**Calculated distance to the site's neighbours, change in volume per atom and density of states near the Fermi level for point defects in crystals that contain yttrium**

Listed below are 15 point defects in crystals that contain yttrium with their distance to the site's neighbours, change in volume per atom and density of states near the Fermi level, all calculated in VASP with PBEsol.

| crystal | crystal structure | defect | mean distance to neighbours (Å) | change in volume (%) | DOS within 0.4 eV of the Fermi level (states/eV per atom) |
|---|---|---|---|---|---|
| YSc2N3 | P-3m1 | Hf-doped, cell of 36 atoms | 2.233 | -1.449 | 0.069 |
| YNi2Si2 | I4/mmm | 10% Cu | 2.332 | 0.453 | 0.549 |
| YCo5 | P6/mmm | 10% Cu | 2.417 | 0.549 | 1.330 |
| YGa5Co | P4/mmm | Fe-doped, cell of 28 atoms | 2.428 | 0.201 | 0.334 |
| YRu2Si2 | I4/mmm | Sb-doped, cell of 25 atoms | 2.546 | 2.471 | 0.506 |
| YAl2Ge2 | P-3m1 | As-doped, cell of 30 atoms | 2.567 | 0.310 | 0.316 |
| YIn3N4 | Pm-3m | Ge-doped, cell of 32 atoms | 2.581 | 4.987 | 0.238 |
| YAlNi | P-62m | Cu-doped, cell of 27 atoms | 2.822 | 0.633 | 0.709 |
| YS | rock salt | 12.5% Se | 2.853 | 1.902 | 0.438 |
| YAl2 | cubic Laves | Sn-doped, cell of 24 atoms | 2.864 | 1.295 | 0.481 |
| YCuAs2 | P4/nmm | Zn-doped, cell of 32 atoms | 2.881 | -0.159 | 0.219 |
| YSb | rock salt | 25% Sn | 3.061 | 0.151 | 0.348 |
| LiYZrHf | P3m1 | 11.1% Ta | 3.091 | -0.993 | 1.061 |
| YOs2 | P6_3/mmc | 25% Hf | 3.106 | -1.855 | 0.924 |
| YTaW4 | F-43m | Zr-doped, cell of 24 atoms | 3.202 | 0.788 | 0.542 |

The density of states near the Fermi level ranges from 0.069 states/eV per atom for Hf-doped YSc2N3 to 1.330 states/eV per atom for YCo5 with 10% Cu. Sorting the table by distance to the site's neighbours leaves the density of states near the Fermi level without a clear pattern.